### Computed band gap and surface energy for films with (11-20) faces

The table lists band gap and surface energy for 10 films with (11-20) faces, calculated with r2SCAN in VASP.

| crystal | crystal structure | film | band gap (eV) | surface energy (J/m²) |
|---|---|---|---|---|
| MgZn2Te3(11-20) | P3m1 | 4.4 Å | 3.015 | 0.3 |
| Mg3Bi2(11-20) | P-3m1 | 4.7 Å | 1.327 | 0.4 |
| Ca2PI(11-20) | R-3m | 4.3 Å | 1.989 | 0.7 |
| ZnPbS2(11-20) | R3m | 7.8 Å | 2.015 | 0.3 |
| Zn2SeS(11-20) | P3m1 | 5.8 Å | 3.018 | 0.4 |
| ThCd2(11-20) | P6/mmm | 5.0 Å | 0.000 | 1.0 |
| CdSiSbN(11-20) | P3m1 | 7.8 Å | 1.304 | 0.4 |
| V6Mo(11-20) | R-3 | 5.6 Å | 0.000 | 3.2 |
| MgCdS2(11-20) | R-3m | 7.6 Å | 1.343 | 0.8 |
| AuPt(11-20) | WC type | 8.3 Å | 0.000 | 1.5 |

Mean surface energy: 0.3 J/m² for the 3 crystals that contain zinc, 1.1 J/m² for the rest. Surface energy and band gap tend to move in opposite directions: where surface energy is higher, band gap is usually smaller. The tendency does not hold for Ca2PI(11-20) and Mg3Bi2(11-20). Despite a higher surface energy (0.7 J/m² against 0.4 J/m²), Ca2PI(11-20) has a larger band gap, 1.989 eV against 1.327 eV.